The minimum direct gap, longitudinal speed of sound and minimum optical phonon frequency of 11 crystals that contain aluminium are given in the table below. None of these values is measured: each was calculated with AM05 in SIESTA.

| crystal | structure | minimum direct gap (eV) | longitudinal speed of sound (km/s) | min. optical phonon at Γ (cm⁻¹) |
|---|---|---|---|---|
| AlN | wurtzite | 4.235 | 10.5 | 234.8 |
| YAlN2 | R-3m | 2.006 | 8.0 | 175.8 |
| AlInO3 | R3m | 2.262 | 7.3 | 177.9 |
| Al4AsP3 | P-4m2 | 1.436 | 7.2 | 93.8 |
| Ba2NbAlO6 | Fm-3m | 2.970 | 7.1 | 139.8 |
| LiAl5S8 | F-43m | 2.113 | 7.0 | 120.6 |
| Ba2TaAlO6 | Fm-3m | 3.563 | 6.5 | 138.7 |
| Al5AuS8 | F-43m | 1.171 | 6.1 | 68.9 |
| Al2SbP | P-4m2 | 0.621 | 5.8 | 95.2 |
| AlIn2Cu3O6 | C2/m | 1.164 | 5.7 | 74.1 |
| AlGaInAs3 | P3m1 | 0.261 | 4.8 | 44.9 |

On the whole, crystals with a higher minimum optical phonon frequency also have a higher longitudinal speed of sound, although the pattern is not perfect. Ba2TaAlO6 goes against this. Its minimum optical phonon frequency is higher than that of Al4AsP3 (138.7 cm⁻¹ against 93.8 cm⁻¹), yet its longitudinal speed of sound is lower (6.5 km/s against 7.2 km/s). The longitudinal speed of sound ranges from 4.8 km/s for AlGaInAs3 up to 10.5 km/s for AlN.